### Crystals of space group R3m and their calculated density and mean nearest-neighbour distance

For 10 crystals of space group R3m, the density and mean nearest-neighbour distance given below were obtained from PBEsol calculations performed in VASP 6.6.1. Unlike the other quantities, the mean atomic mass is obtained from the formula rather than from the calculations. Whether each of these crystals can actually be made is not shown by such calculations. Some are known only on paper.

```
crystal      density (g/cm³)  mean nearest-neighbour distance (Å)  mean atomic mass (u)
In4SbAsP2               5.26                                 2.59                    90
ScZn3InO6               5.50                                 1.99                    41
LiScSe2                 3.38                                 2.49                    52
Cu2Ag3PdSn2            10.02                                 2.75                    99
LuScNi2Sb2              8.45                                 2.61                    97
InAgAsCl                5.06                                 2.54                    83
In5SbAs2P2              5.33                                 2.61                    91
Zn5Te2SeS2              5.18                                 2.42                    73
Mg3Hg2Se3S2             4.98                                 2.53                    78
Zr6GeSnC6               5.58                                 2.19                    58
```

The smallest mean nearest-neighbour distance in the table is that of ScZn3InO6 (1.99 Å), and the largest mean nearest-neighbour distance is that of Cu2Ag3PdSn2 (2.75 Å). A larger mean nearest-neighbour distance generally goes with a higher mean atomic mass in this set. LiScSe2 and Zn5Te2SeS2 depart from this tendency. LiScSe2 has the larger mean nearest-neighbour distance (2.49 Å against 2.42 Å), yet its mean atomic mass (52 u) is lower than that of Zn5Te2SeS2 (73 u).